**Calculated volume per atom, density and net spin moment per atom of crystals that contain palladium**

Using VASP 6.6.1, PBE calculations were carried out for 11 crystals that contain palladium. The table holds their calculated volume per atom, density and net spin moment per atom. The mean atomic masses were derived from the formulas alone.

| crystal | structure | volume per atom (Å³) | density (g/cm³) | net moment per atom (μB) | mean atomic mass (u) |
|---|---|---|---|---|---|
| Co9PdPt2 | P4/mmm | 12.19 | 11.7 | 1.4 | 86 |
| Co3Pd | Cu3Au type | 12.11 | 9.7 | 1.4 | 71 |
| Co3Pd | R-3m | 12.17 | 9.7 | 1.3 | 71 |
| SmZn2Pd2 | I4/mmm | 19.27 | 8.5 | 1.2 | 99 |
| CoPd | CsCl type | 13.50 | 10.2 | 1.1 | 83 |
| Fe2CuPdN | P4/mmm | 11.64 | 8.4 | 1.1 | 59 |
| Co4Ni8PdPt | P2/m | 11.75 | 10.2 | 0.9 | 72 |
| CoPd2Pt | Cm | 14.47 | 13.4 | 0.7 | 117 |
| MnPdPtRu | Pmmm | 14.41 | 13.2 | 0.7 | 114 |
| Ni2Pd | I4/mmm | 12.48 | 9.9 | 0.5 | 75 |
| In4Co3Ni3AgPd | Pm | 17.05 | 8.3 | 0.4 | 86 |

The volume per atom was largest for SmZn2Pd2, with 19.27 Å³, and smallest for Fe2CuPdN, with 11.64 Å³. A higher mean atomic mass tended to go with a larger volume per atom. CoPd2Pt and SmZn2Pd2 went against this tendency. CoPd2Pt had the higher mean atomic mass (117 u against 99 u), yet its volume per atom (14.47 Å³) was smaller than that of SmZn2Pd2 (19.27 Å³). Likewise, MnPdPtRu showed the higher mean atomic mass (114 u, compared with 86 u for In4Co3Ni3AgPd), while its volume per atom was smaller (14.41 Å³, compared with 17.05 Å³).